Computed substitution energy and distance to the site's neighbours of point defects in crystals that contain selenium

The table below lists the substitution energy and distance to the site's neighbours of 11 point defects in crystals that contain selenium, all calculated with PBE+D3(BJ) in VASP.

```
crystal	crystal structure	defect	substitution energy (eV)	mean distance to neighbours (Å)
ZrHf2Se4S2	Cm	Cl-doped, cell of 27 atoms	-0.7	2.687
BiSbSe2Br2	P2_1/m	S-doped, cell of 24 atoms	-0.2	2.625
Bi4Se3	R-3m	Sb-doped, cell of 28 atoms	0.3	2.935
Nb2W2Te3Se5	P3m1	I-doped, cell of 36 atoms	0.5	2.763
W3MoSe4S4	P-6m2	Cl-doped, cell of 36 atoms	0.7	2.480
Ta2TeSe3	P3m1	As-doped, cell of 36 atoms	1.0	2.572
Sb2Te2Se	C2/m	Bi-doped, cell of 30 atoms	1.0	3.116
In4TeSe2S	P3m1	Bi-doped, cell of 32 atoms	1.1	2.930
NbWSe4	P-6m2	As-doped, cell of 24 atoms	1.6	2.591
HfSe2	CdI2 type	Nb-doped, cell of 27 atoms	2.0	2.621
TaNbSeS3	P3m1	Bi-doped, cell of 24 atoms	4.3	2.703
```

The substitution energy does not follow the distance to the site's neighbours in any recognisable pattern across this set. Of all the crystals in the table, Bi-doped Sb2Te2Se has the largest distance to the site's neighbours at 3.116 Å, while Cl-doped W3MoSe4S4 has the smallest at 2.480 Å. All defects here are neutral, and the energies are given for atoms exchanged with the pure elements.